Below you will find 13 crystals of three elements with their minimum optical phonon frequency, volume per atom and elastic constant C11, all of them computed with EAM in LAMMPS.

```
crystal                min. optical phonon at Γ (cm⁻¹)  volume per atom (Å³)  C11 (GPa)
Fe5Co2Ni3 (P4/mmm)                                62.1                  11.4      254.0
Fe2Ni3Pt3 (P-4m2)                                 87.3                  12.2      229.9
Al2CuPt2 (P3m1)                                   53.1                  15.5      119.9
NiCuPt (P3m1)                                     75.3                  12.2      259.5
Co9PdPt2 (P4/mmm)                                 74.0                  12.0      226.5
CoNi3Ag4 (R3m)                                    34.7                  14.4      193.4
Fe2NiPd (P4/mmm)                                 139.8                  12.5      173.5
Co6NiAg (P-6m2)                                   99.0                  12.0      226.2
TiTaNi4 (F-43m)                                   83.1                  12.7      241.0
FeNiPt2 (P4/mmm)                                 101.5                  12.7      272.1
Co3Ni3Pt2 (P-4m2)                                 91.5                  11.6      242.3
CuAgPt (half-Heusler)                            134.9                  15.9      154.2
CoCu2Ag (P3m1)                                    60.0                  13.3      170.1
```

The elastic constant C11 does not follow the minimum optical phonon frequency in any obvious pattern here.